### Results for crystals of four elements: mean nearest-neighbour distance, maximum zone-centre phonon frequency without LO shift and minimum optical phonon frequency

The following table holds mean nearest-neighbour distance, maximum zone-centre phonon frequency without LO shift and minimum optical phonon frequency of 19 crystals of four elements, as computed with PET-OMat-S+D3(BJ) in UPET.

```
crystal       structure  mean nearest-neighbour distance (Å)  max. phonon at Γ, no LO shift (cm⁻¹)  min. optical phonon at Γ (cm⁻¹)
CdMoSiO6           P312                                1.871                                760.85                             94.7
SiGeSnN4             Cm                                1.904                                813.69                            105.2
Sc3Al2GaN6         Amm2                                1.971                                808.97                           −188.1
LaFe2BiO6            R3                                2.075                                671.74                             91.3
RbTiCuN2          P-4m2                                2.194                                536.54                             67.4
CsInP2S6           Imm2                                2.292                                626.14                             24.2
Al2Ga2InP5          R3m                                2.371                                469.29                             45.8
Mo3TeSe4S            Cm                                2.503                                398.38                             83.0
GaInTeSe             Cm                                2.599                                266.78                             35.2
In4SbAsP2            Pm                                2.601                                296.64                             27.8
Mg2In2Te2Se3      P-3m1                                2.654                                296.78                             29.1
AlAuTeSe           Pmm2                                2.655                                280.71                            −75.6
CaMg2BiP           P3m1                                2.737                                307.58                            102.3
BiSbS2I2         Pmn2_1                                2.774                                310.18                             27.2
Bi2Sb2Se3S3         R3m                                2.783                                263.15                             18.1
ScSb3Te3Se3         R3m                                2.877                                255.22                             22.4
BiSb3Te4Se2          Pm                                2.946                                166.96                             35.8
BiSbTe2S           C2/m                                2.950                                204.59                             40.8
BiSbTe2Se          P2/m                                3.004                                166.56                             43.8
```

Among these crystals, BiSbTe2Se shows the largest mean nearest-neighbour distance (3.004 Å), while CdMoSiO6 shows the smallest (1.871 Å). The maximum zone-centre phonon frequency without LO shift and the mean nearest-neighbour distance tend to move in opposite directions: a higher maximum zone-centre phonon frequency without LO shift usually comes with a smaller mean nearest-neighbour distance. Compare BiSbS2I2 with GaInTeSe: the maximum zone-centre phonon frequency without LO shift of BiSbS2I2 is higher (310.18 cm⁻¹ against 266.78 cm⁻¹), and still its mean nearest-neighbour distance is larger, at 2.774 Å against 2.599 Å.

Reading the table: negative frequencies are imaginary ones, and they show that this form of the structure is not stable.